Crystals of space group I4_1/amd: density, mean nearest-neighbour distance and minimum direct gap

For 9 crystals of space group I4_1/amd, the density, mean nearest-neighbour distance and minimum direct gap below were calculated with LDA in CP2K.

\begin{tabular}{lrrr}
\hline
crystal & density (g/cm³) & mean nearest-neighbour distance (Å) & minimum direct gap (eV) \\
\hline
ZrO2 & 4.9 & 2.049 & 4.10 \\
YSbO4 & 5.4 & 1.944 & 2.42 \\
YAsO4 & 5.0 & 1.786 & 3.99 \\
SnO2 & 6.3 & 2.037 & 1.93 \\
NaBiS2 & 5.5 & 2.787 & 0.68 \\
ScSbO4 & 5.1 & 1.917 & 2.19 \\
LaVO4 & 4.8 & 1.825 & 2.98 \\
SiO2 & 3.9 & 1.747 & 7.20 \\
YVO4 & 4.4 & 1.792 & 2.85 \\
\hline
\end{tabular}

The density ranges from 3.9 g/cm³ for SiO2 to 6.3 g/cm³ for SnO2. Crystals with a higher density mostly have a smaller minimum direct gap. Compare ZrO2 and YVO4: the density is 4.9 g/cm³ against 4.4 g/cm³, the minimum direct gap 4.10 eV against 2.85 eV, so ZrO2 combines a higher density with a minimum direct gap that is larger.

With LDA, volumes usually come out slightly too small and densities slightly too large.